Results for crystals that contain indium, minimum optical phonon frequency and mean nearest-neighbour distance

Calculated here with PET-OMAD-S in UPET 0.3.1: minimum optical phonon frequency and mean nearest-neighbour distance of 9 crystals that contain indium, one row per crystal.

| crystal | structure | min. optical phonon at Γ (cm⁻¹) | mean nearest-neighbour distance (Å) |
|---|---|---|---|
| AgInTe2 | P3m1 | 25.12 | 2.742 |
| Cs2InAgCl6 | Fm-3m | 37.65 | 2.773 |
| Ga4InAs2P3 | R3m | 40.42 | 2.390 |
| AlIn4As4P | Cm | 46.15 | 2.541 |
| ScGa2In3N6 | P3m1 | 46.63 | 2.038 |
| KInS2 | I-42d | 58.09 | 2.627 |
| InBSbN | P3m1 | 67.70 | 1.887 |
| YAl2In3N6 | Cm | 82.25 | 1.991 |
| Lu3InN4 | I4/mmm | 111.63 | 2.315 |

Sorting by minimum optical phonon frequency roughly reverses the order by mean nearest-neighbour distance, with a higher minimum optical phonon frequency usually meaning a smaller mean nearest-neighbour distance. Not every pair follows the tendency. The minimum optical phonon frequency of KInS2 is higher than that of Ga4InAs2P3 (58.09 cm⁻¹ versus 40.42 cm⁻¹), while its mean nearest-neighbour distance of 2.627 Å is larger than the 2.390 Å of Ga4InAs2P3. The largest mean nearest-neighbour distance in the table belongs to Cs2InAgCl6 (2.773 Å), the smallest mean nearest-neighbour distance to InBSbN (1.887 Å).